The values of layer spacing, mean nearest-neighbour distance and work function in the table come from PBE+D3(BJ) calculations in VASP on 7 sheets that contain chlorine.

```
crystal,form,layer spacing (Å),mean nearest-neighbour distance (Å),work function (eV)
RuCl2O,3 layers,5.682,2.11,5.698
YCl,2 layers,9.355,2.76,4.771
Nb3Cl8,3 layers,6.131,2.47,4.580
Sc4CCl4O,2 layers,8.807,2.38,4.349
ZrCl,"parallel, Cl over Cl",9.327,2.63,3.832
NbBiCl,2 layers,7.538,2.70,3.747
Sc5Cl8,2 layers,6.664,2.53,3.555
```

- Crystals with a larger mean nearest-neighbour distance mostly have a larger layer spacing as well.
- Sc5Cl8 and Sc4CCl4O run against this tendency: Sc5Cl8 has the larger mean nearest-neighbour distance of the two (2.53 Å against 2.38 Å), yet its layer spacing, 6.664 Å, is smaller than that of Sc4CCl4O, 8.807 Å.
- Of all entries, YCl has the largest layer spacing, at 9.355 Å, and RuCl2O has the smallest, at 5.682 Å.